We calculated the band gaps of 18 crystals that contain germanium. The method was LDA (VWN), and the program was FLEUR. The results fill the table below. These calculations start from structures that were already relaxed with rev-vdW-DF2. One column needs no calculation. The mean atomic mass comes straight from the formula. Whether all of these crystals can be made is a separate question. These calculations do not answer it. Some of the crystals are known only on paper.

```
crystal            mean atomic mass (u)  band gap (eV)
TiGeO4 (P-4m2)                     30.7           1.82
Y2Ge2Te5 (P-3m1)                  106.8           0.86
GeSe (wurtzite)                    75.8           0.80
Ge2Sn2TeSe2S (Pm)                  87.5           0.40
GeS (Cmcm)                         52.3           0.35
GeBiSbSe4 (R3m)                   102.8           0.28
GeSb2Te3S (R3m)                   104.4           0.24
GeSb2Se4 (R3m)                     90.3           0.21
GeSb2Te2S2 (R3m)                   90.8           0.18
GeBiSb3Te7 (P3m1)                 128.3           0.15
GeSn2Se3S3 (P3m1)                  71.5           0.00
ZnGeN2 (P-6m2)                     41.5           0.00
NbSi5Ge3C3 (P3m1)                  40.6           0.00
GeSe (I4/mmm)                      75.8           0.00
Ge3PbSe4 (I4/mmm)                  92.6           0.00
Si2Ge2SnC (P3m1)                   55.4           0.00
GeSb2Te4 (I-4m2)                  118.1           0.00
Al2Ge2O5 (P-3m1)                   31.0           0.00
```

The band gap and the mean atomic mass vary here without a clear connection.